# Band gaps in crystals that contain aluminium

For 13 crystals that contain aluminium, we calculated the band gaps with HSE06, using the unnamed code. The results are collected in the table that follows. These calculations start from structures that had already been relaxed, using PBEsol rather than the method applied here. Unlike the other columns, the mean atomic mass requires no calculation of the crystal. The formula alone fixes it.

| crystal | structure | band gap (eV) | mean atomic mass (u) |
|---|---|---|---|
| Al2GaInP4 | R3m | 1.95 | 45 |
| AlGaCo2Cu2Ru2 | P4mm | 0.00 | 68 |
| AlGa2In3N6 | P3m1 | 1.32 | 50 |
| Al2PtRu | P4/mmm | 0.00 | 88 |
| AlGa4SbAs4 | Cm | 1.21 | 73 |
| Al3Fe2Ni3 | Amm2 | 0.00 | 46 |
| Nb3Al3N8 | Pm | 1.94 | 34 |
| Al4Sb3As | P-43m | 1.42 | 69 |
| Ti4Al3CoCu8 | P4/mmm | 0.00 | 52 |
| Y2AlGa2N5 | I-4m2 | 2.15 | 41 |
| Al2Ga3As5 | R3m | 1.78 | 64 |
| ScAl2GaO6 | I-42m | 3.78 | 26 |
| ScAlN2 | C2/m | 1.91 | 25 |

Crystals with a larger band gap tend to have a lower mean atomic mass. One exception is Al4Sb3As. Its band gap of 1.42 eV is larger than the 0.00 eV of Al3Fe2Ni3, but its mean atomic mass, at 69 u, is higher than that of Al3Fe2Ni3, at 46 u.